The following table gives volume per atom, net spin moment per atom and density for 7 crystals of space group P4/mmm, as calculated by the unnamed code at the PBEsol level.

| crystal | volume per atom (Å³) | net moment per atom (μB) | density (g/cm³) |
|---|---|---|---|
| MnIr | 12.6 | 0.00 | 16.240 |
| Fe6PdPt | 12.4 | 2.05 | 10.686 |
| Fe2NiIr | 12.0 | 1.67 | 12.565 |
| SrTi3O6 | 11.3 | 0.19 | 4.796 |
| Ca2TiFeO6 | 10.8 | 0.33 | 4.298 |
| BiVO4 | 10.7 | 0.14 | 8.364 |
| NbCrN2 | 9.7 | 0.56 | 7.432 |

Volume per atom and density tend to rise together across the table. SrTi3O6 departs from the tendency relative to BiVO4: volume per atom 11.3 Å³ against 10.7 Å³, density 4.796 g/cm³ against 8.364 g/cm³. Its density is thus lower although its volume per atom is larger. A further exception is Ca2TiFeO6, which has the larger volume per atom (10.8 Å³ against 9.7 Å³ for NbCrN2), yet its density is lower than that of NbCrN2 (4.298 g/cm³ against 7.432 g/cm³). Relation used: density = mean atomic mass / volume per atom. For mass in u and volume in Å³, the factor 1.6605 converts the result to g/cm³. The largest value of volume per atom belongs to MnIr (12.6 Å³), the smallest to NbCrN2 (9.7 Å³).